Crystals of the ReO3 type: elastic constant C11, Debye temperature, volume per atom and elastic constant C44

Below, 7 crystals of the ReO3 type are listed together with their elastic constant C11, Debye temperature, volume per atom and elastic constant C44. All values were computed in UPET with PET-OMAD-S.

```
crystal  C11 (GPa)  elastic Debye temperature (K)  volume per atom (Å³)  C44 (GPa)
ScF3        245.89                            527                 16.28         18
WS3         229.88                            329                 24.98         19
AlF3        299.94                            731                 11.80         51
MoO3        559.58                            711                 13.62         63
WO3         614.23                            585                 13.78         67
ReO3        642.05                            595                 13.16         72
OsO3        605.54                            583                 12.95         74
```

The elastic constant C11 ranges from 229.88 GPa for WS3 to 642.05 GPa for ReO3. A higher elastic constant C44 is, for most entries, accompanied by a higher elastic constant C11. One exception concerns WS3 and ScF3. The elastic constant C44 is higher for WS3 (19 GPa) than for ScF3 (18 GPa), whereas the elastic constant C11 is lower for WS3 (229.88 GPa) than for ScF3 (245.89 GPa).